### Values of density of states near the Fermi level, surface energy, work function and mean nearest-neighbour distance in films that contain copper

For 14 films that contain copper I have put together the density of states near the Fermi level, surface energy, work function and mean nearest-neighbour distance below. None of these numbers are measured. They come from PBE calculations run in GPAW.

| crystal | crystal structure | film | DOS within 0.2 eV of the Fermi level (states/eV per atom) | surface energy (J/m²) | work function (eV) | mean nearest-neighbour distance (Å) |
|---|---|---|---|---|---|---|
| CuSn4(110) | Ccce | 11.3 Å | 0.46 | 0.42 | 4.1 | 2.702 |
| CuAu2(0001) | P-3m1 | 20.1 Å | 0.29 | 0.55 | 4.9 | 2.692 |
| CuPtSn2(010) | Pnnm | 10.7 Å | 0.61 | 0.83 | 4.4 | 2.677 |
| Al2Cu(110) | Immm | 9.0 Å | 0.32 | 0.69 | 4.0 | 2.670 |
| ScCu3(100) | I4/mmm | 7.9 Å | 0.62 | 1.33 | 3.8 | 2.627 |
| AlCu(100) | C2/m | 4.3 Å | 0.26 | 0.86 | 4.4 | 2.625 |
| TiCu(001) | P4/nmm | 11.8 Å | 1.15 | 2.52 | 4.1 | 2.598 |
| MnCu5(001) | P2/m | 6.3 Å | 0.47 | 1.26 | 4.6 | 2.576 |
| CuSnAs2(110) | I-42d | 6.2 Å | 0.33 | 0.50 | 4.8 | 2.525 |
| NiCuRu(110) | I4mm | 5.5 Å | 1.55 | 2.22 | 4.7 | 2.500 |
| Co2Cu4Ag(100) | C2/m | 10.5 Å | 0.76 | 1.70 | 4.5 | 2.473 |
| NiCu(10-10) | R-3m | 5.8 Å | 1.08 | 1.90 | 4.7 | 2.451 |
| CoCuAs4(110) | P-1 | 11.6 Å | 0.53 | 0.40 | 4.8 | 2.366 |
| LiCu2P2(100) | I4/mmm | 5.8 Å | 0.18 | 0.65 | 4.1 | 2.316 |

There is a tendency for a higher surface energy to go with a higher density of states near the Fermi level. It is a tendency, not a strict rule. An example that does not fit is AlCu(100), whose surface energy of 0.86 J/m² is higher than the 0.40 J/m² of CoCuAs4(110), while its density of states near the Fermi level, at 0.26 states/eV per atom, is lower than the 0.53 states/eV per atom of CoCuAs4(110). Likewise, LiCu2P2(100) has a higher surface energy than CuSn4(110) (0.65 J/m² and 0.42 J/m²), but the density of states near the Fermi level of LiCu2P2(100) is lower than that of CuSn4(110), with 0.18 states/eV per atom against 0.46 states/eV per atom. The density of states near the Fermi level ranges from 0.18 states/eV per atom for LiCu2P2(100) up to 1.55 states/eV per atom for NiCuRu(110).